Using SevenNet-0 in SevenNet 0.13.0, we obtain the density and volume per atom of 8 crystals that contain oxygen. The table below lists the results. The mean atomic mass in the table is not a result of the calculations but follows from the formula.

| crystal | mean atomic mass (u) | density (g/cm³) | volume per atom (Å³) |
|---|---|---|---|
| Ba2YBiO6 (P4/mmm) | 66.9 | 6.62 | 16.8 |
| MgZr2PbO6 (R3m) | 51.0 | 5.61 | 15.1 |
| NbWO5 (Amm2) | 51.0 | 5.93 | 14.3 |
| CaSiSnO5 (C2/c) | 33.4 | 4.36 | 12.7 |
| TiMnZnO4 (Imma) | 33.2 | 4.75 | 11.6 |
| AlFe2O4 (Imma) | 29.0 | 4.49 | 10.7 |
| SiO2 (Cc) | 20.0 | 2.10 | 15.8 |
| LiAlO2 (Pna2_1) | 16.5 | 2.61 | 10.5 |

In most cases, a crystal with a higher mean atomic mass also has a higher density. CaSiSnO5 and TiMnZnO4 go against this tendency: CaSiSnO5 has the higher mean atomic mass (33.4 u against 33.2 u), yet its density is lower (4.36 g/cm³ against 4.75 g/cm³). Density equals mean atomic mass over volume per atom. For CaSiSnO5 the volume term is 12.7 Å³, for TiMnZnO4 it is 11.6 Å³, and this larger volume makes CaSiSnO5 the less dense crystal despite its heavier atoms. Ba2YBiO6 has the highest density in the table, 6.62 g/cm³, and SiO2 has the lowest, 2.10 g/cm³.